Data on volume per atom, shear modulus and longitudinal speed of sound for crystals that contain hafnium

This table contains calculated volume per atom, shear modulus and longitudinal speed of sound for 17 crystals that contain hafnium. Method: r2SCAN. Program: the unnamed code. The mean atomic mass follows directly from the formula of each crystal and is not a result of the calculations.

```
crystal     structure  volume per atom (Å³)  shear modulus (GPa)  longitudinal speed of sound (km/s)  mean atomic mass (u)
LiHf2          I4/mmm                 20.89                   30                                3.02                   121
Hf2C        CdI2 type                 16.46                   66                                4.36                   123
HfZn2Ge        P4/mmm                 16.07                   60                                4.44                    95
HfTa2SiC4        P3m1                 13.51                   72                                5.51                    77
Ba2Hf2S3O3       Fmmm                 19.58                   70                                5.58                    78
HfSiS          P4/nmm                 16.62                   98                                5.85                    80
CaHf2PbO6      P4/mmm                 13.85                   91                                5.96                    70
HfTiSi2Ge2       F222                 15.88                  101                                5.99                    71
ZrHf2SnO8          Cm                 14.04                   47                                6.03                    58
HfNbB2           R-3m                 13.06                  124                                6.32                    73
BaCaHf2O6      P4/mmm                 14.09                   97                                6.37                    63
Hf2CN          P4/mmm                 12.03                  203                                6.37                    96
ZrHfCO         P4/mmm                 12.28                  135                                6.44                    74
La2ZrHfO7        Imma                 14.29                   92                                6.51                    60
HfTaC2         P4/nmm                 11.74                  223                                6.58                    96
Mg4HfSiO8       F-43m                 10.47                   76                                7.35                    31
ZrHfBe10       P6/mmm                 10.26                  125                                7.84                    30
```

Of all entries, ZrHfBe10 has the highest longitudinal speed of sound, 7.84 km/s, and LiHf2 the lowest longitudinal speed of sound, 3.02 km/s. Crystals with a higher longitudinal speed of sound tend to have a smaller volume per atom. An exception is HfTiSi2Ge2: its longitudinal speed of sound is higher than that of HfTa2SiC4 (5.99 km/s against 5.51 km/s), but its volume per atom is larger (15.88 Å³ against 13.51 Å³). Although HfTa2SiC4 and Ba2Hf2S3O3 are close in longitudinal speed of sound, at 5.51 km/s and 5.58 km/s, they differ clearly in volume per atom, at 13.51 Å³ and 19.58 Å³. Mean longitudinal speed of sound: 6.71 km/s for the 4 crystals that contain zirconium, 5.67 km/s for the rest. Some of these crystals exist only on paper, and calculations of this kind do not show which of them can be made.